Table of density, formation energy and mean nearest-neighbour distance for crystals that contain silver

Calculated values only: density, formation energy and mean nearest-neighbour distance of 12 crystals that contain silver, obtained with SevenNet at the SevenNet-0 level.

| crystal | density (g/cm³) | formation energy (eV/atom) | mean nearest-neighbour distance (Å) |
|---|---|---|---|
| Ag3W (Fm-3m) | 12.2 | 0.818 | 2.8210 |
| Cu2AgSn (P2_1/m) | 9.1 | 0.019 | 2.6811 |
| AgAu (R-3m) | 14.0 | −0.041 | 2.9276 |
| ScAlCdAg (F-43m) | 6.3 | −0.249 | 2.9260 |
| K2AgBi (Cmcm) | 4.5 | −0.363 | 3.2485 |
| KAgO (half-Heusler) | 4.6 | −0.393 | 2.6638 |
| ThCuAgS3 (Cmcm) | 6.4 | −0.995 | 2.4768 |
| Li2AgF6 (P4_2/mnm) | 3.7 | −1.763 | 2.0207 |
| TaNbAg2O6 (C2) | 5.8 | −1.922 | 2.0103 |
| CaAgOF (P4/nmm) | 5.2 | −1.946 | 2.4160 |
| Na2LiAg2F5 (Imm2) | 4.5 | −2.011 | 2.2835 |
| Zr2AgSbO6 (P4/mmm) | 6.0 | −2.039 | 2.2240 |

At 3.2485 Å, the mean nearest-neighbour distance of K2AgBi is the largest in the set, while TaNbAg2O6 sits at the bottom with 2.0103 Å. A larger mean nearest-neighbour distance tends to come with a higher formation energy in this set. K2AgBi and Ag3W go against this: K2AgBi has the larger mean nearest-neighbour distance (3.2485 Å against 2.8210 Å), yet its formation energy is lower, −0.363 eV/atom against 0.818 eV/atom.